The shear modulus and volume per atom of 9 elemental crystals are collected here. Each value is the result of a calculation with rSCAN in VASP.

| crystal | structure | shear modulus (GPa) | volume per atom (Å³) |
|---|---|---|---|
| C | diamond | 554.3 | 5.6 |
| Re | fcc | 185.1 | 14.7 |
| Pd | fcc | 42.5 | 14.9 |
| W | bcc | 156.7 | 15.7 |
| Au | fcc | 21.0 | 17.5 |
| Ta | bcc | 63.2 | 18.0 |
| Li | fcc | 5.4 | 21.1 |
| Ge | diamond | 54.9 | 23.0 |
| Sn | diamond | 24.9 | 35.5 |

At one end of the shear modulus column stands C with 554.3 GPa. At the other end stands Li with 5.4 GPa. In most pairs of crystals, the one with the higher shear modulus has the smaller volume per atom. Not every crystal fits. Ge has the higher shear modulus (54.9 GPa, against 21.0 GPa for Au) but the larger volume per atom (23.0 Å³, against 17.5 Å³). Likewise, Ta has a higher shear modulus than Pd (63.2 GPa against 42.5 GPa), while its volume per atom is larger (18.0 Å³ against 14.9 Å³).